### Bulk modulus and density for a set of crystals that contain selenium

For 11 crystals that contain selenium, the bulk modulus and density given below were obtained from LDA calculations carried out in the unnamed plane-wave code.

| crystal | bulk modulus (GPa) | density (g/cm³) |
|---|---|---|
| ZrHfAs3Se (P4mm) | 128.0 | 8.6 |
| In4SeS5 (C2) | 82.7 | 5.3 |
| Zn2TeSe (P-4m2) | 62.5 | 5.8 |
| MgZn3Cd2Se6 (P31m) | 61.2 | 5.3 |
| Mg2Zn3CdSe6 (P31m) | 60.2 | 4.9 |
| Zn2Cd2TeSe3 (R3m) | 57.4 | 5.8 |
| Ge3SnSe2S6 (R-3m) | 51.9 | 4.7 |
| Y2Te2Se (P-6m2) | 51.6 | 5.1 |
| SrSeS (Cc) | 48.0 | 4.3 |
| GeSn3Se2S6 (C2/m) | 46.0 | 4.8 |
| Ba4SeS7 (P1) | 44.2 | 4.3 |

Bulk modulus and density are positively correlated in this set: crystals whose bulk modulus is higher mostly have a higher density. One exception concerns In4SeS5 and Zn2Cd2TeSe3. The bulk modulus is higher for In4SeS5 (82.7 GPa) than for Zn2Cd2TeSe3 (57.4 GPa), whereas the density is lower for In4SeS5 (5.3 g/cm³) than for Zn2Cd2TeSe3 (5.8 g/cm³). Among these crystals, ZrHfAs3Se has the highest bulk modulus (128.0 GPa) and Ba4SeS7 the lowest bulk modulus (44.2 GPa).